Calculated surface energy and mean nearest-neighbour distance of films that contain lithium

The table lists the surface energy and mean nearest-neighbour distance of 16 films that contain lithium, calculated with PET-OMat-S in UPET 0.3.1.

```
crystal           crystal structure    film  surface energy (J/m²)  mean nearest-neighbour distance (Å)
LiBeBO3(010)                    P-1  11.9 Å                  1.209                               1.4976
Li3Al2GaO6(010)                C2/m   8.5 Å                  1.832                               1.8997
LiCu2F5(001)                   Cmcm  14.6 Å                  0.293                               1.9056
Na2LiNi3O6(001)                 P-1   6.2 Å                  0.518                               2.0056
LiZnPS4(100)                    I-4  11.4 Å                  0.235                               2.1385
LiGaSeS(100)                 Pmn2_1   5.8 Å                  0.273                               2.3348
LiBeAs(100)                  P4/nmm   5.6 Å                  0.616                               2.3546
Li4BrCl3(010)                  C2/m   7.3 Å                  0.241                               2.3739
Li2MnCoAs2(001)               P-4m2  18.7 Å                  0.286                               2.4932
Li2AlPd(110)                  F-43m  10.8 Å                  0.884                               2.5631
LiGa2Ir(110)                Heusler   6.4 Å                  0.891                               2.5964
LiYAlSi2(100)                  Imm2   6.0 Å                  0.976                               2.6059
Li3Al2(0001)                   R-3m   4.7 Å                  0.670                               2.6435
KLiNb2Se4(11-20)              P-3m1   3.5 Å                  0.716                               2.6459
LiAl(110)                     Fd-3m  20.2 Å                  0.718                               2.7262
Li2AgSn2(001)              I4_1/amd   5.0 Å                  0.757                               2.7555
```

Range of the mean nearest-neighbour distance: from 1.4976 Å for LiBeBO3(010) to 2.7555 Å for Li2AgSn2(001). In this set, the mean nearest-neighbour distance is no guide to the surface energy. Li3Al2GaO6(010) and LiCu2F5(001) have nearly the same mean nearest-neighbour distance (1.8997 Å and 1.9056 Å) but clearly different surface energy (1.832 J/m² and 0.293 J/m²).